## A computational survey of density of states near the Fermi level, work function and surface energy in films that contain carbon

This table collects PBEsol results for the density of states near the Fermi level, work function and surface energy of 9 films that contain carbon. I performed the calculations with VASP.

\begin{tabular}{lrrrrr}
\hline
crystal & crystal structure & film & DOS within 0.2 eV of the Fermi level (states/eV per atom) & work function (eV) & surface energy (J/m²) \\
\hline
Hf3C2N(001) & Immm & 4.9 Å & 0.6 & 3.8 & 4.31 \\
TiC(110) & rock salt & 7.6 Å & 0.4 & 4.1 & 3.95 \\
ZrHf2CN(11-20) & R3m & 4.9 Å & 0.9 & 3.5 & 2.82 \\
Ti2NbCN2(001) & Immm & 13.7 Å & 0.4 & 3.3 & 2.69 \\
Si2C(110) & Imma & 7.6 Å & 0.2 & 4.6 & 1.49 \\
Mg3NiC4(010) & Immm & 6.5 Å & 0.4 & 4.1 & 1.37 \\
Si2Ge4Sn3C(100) & Imm2 & 8.0 Å & 0.4 & 4.5 & 0.91 \\
Ge3C(11-20) & P3m1 & 5.4 Å & 0.6 & 4.8 & 0.69 \\
MoCS(010) & Cmc2\_1 & 5.0 Å & 0.3 & 4.6 & -0.02 \\
\hline
\end{tabular}

I find the highest surface energy for Hf3C2N(001) and the lowest for MoCS(010), at 4.31 J/m² and −0.02 J/m² respectively. Crystals with a higher surface energy tend to have a smaller work function. An exception is found for Hf3C2N(001) and Ti2NbCN2(001): the surface energy of Hf3C2N(001) is higher (4.31 J/m² against 2.69 J/m²), yet its work function is larger (3.8 eV against 3.3 eV).